## Calculated effective electron mass and band gap of crystals that contain indium

Calculations with PBEsol in SIESTA 5.4.2 supplied the effective electron mass and band gap of the 7 crystals that contain indium shown in the table.

| crystal | structure | electron mass (mₑ) | band gap (eV) |
|---|---|---|---|
| AlIn3O6 | Cm | 0.216 | 1.4 |
| Al4Ga3In3Sb10 | Pm | 0.026 | 0.3 |
| GaIn3P4 | P-43m | 0.063 | 0.8 |
| ZnIn2S4 | spinel | 0.125 | 1.4 |
| In2Ge2O7 | Fd-3m | 0.176 | 1.2 |
| AlGaInP3 | Pmm2 | 0.236 | 1.2 |
| YIn3O6 | R3 | 0.249 | 1.9 |

The band gap is largest for YIn3O6, with 1.9 eV, and smallest for Al4Ga3In3Sb10, with 0.3 eV. Crystals with a larger band gap generally have a larger effective electron mass as well. One departure from the trend concerns ZnIn2S4 and AlGaInP3. The band gap is 1.4 eV for ZnIn2S4 and 1.2 eV for AlGaInP3, while the effective electron mass is 0.125 mₑ and 0.236 mₑ respectively, so the effective electron mass of ZnIn2S4 is smaller. The 3 crystals that contain gallium have a mean band gap of 0.8 eV. For the others, the mean is 1.5 eV.